The table below lists the density of states near the Fermi level and Fermi velocity of 9 crystals of three elements, calculated with PBEsol in GPAW 26.7.0. Before these calculations, all structures had been relaxed with PBE. Mean atomic masses were obtained from the formulas, not from the calculations.

```
crystal,structure,mean atomic mass (u),DOS within 0.2 eV of the Fermi level (states/eV per atom),mean Fermi velocity (×10⁵ m/s)
Cd2AsCl,R-3m,84,0.21,5.7
Cd2AsBr,R-3m,95,0.22,5.8
Cd2AsI,R-3m,107,0.25,5.8
LuNiC2,Amm2,64,0.28,3.9
LiMg2Ag,Heusler,41,0.34,10.6
Nb2AsP,P-6m2,73,0.41,3.0
LiInSe2,P4/mmm,70,0.52,2.9
TaWGe2,R-3m,128,0.86,3.8
CoPdSe2,R-3m,81,0.90,2.4
```

Crystals with a higher Fermi velocity mostly have a lower density of states near the Fermi level. For LiMg2Ag and Cd2AsCl, the tendency is reversed. Although LiMg2Ag has the higher Fermi velocity (10.6 ×10⁵ m/s against 5.7 ×10⁵ m/s), its density of states near the Fermi level of 0.34 states/eV per atom is higher than that of Cd2AsCl, 0.21 states/eV per atom. For Fermi velocity, the extremes are LiMg2Ag with 10.6 ×10⁵ m/s and CoPdSe2 with 2.4 ×10⁵ m/s.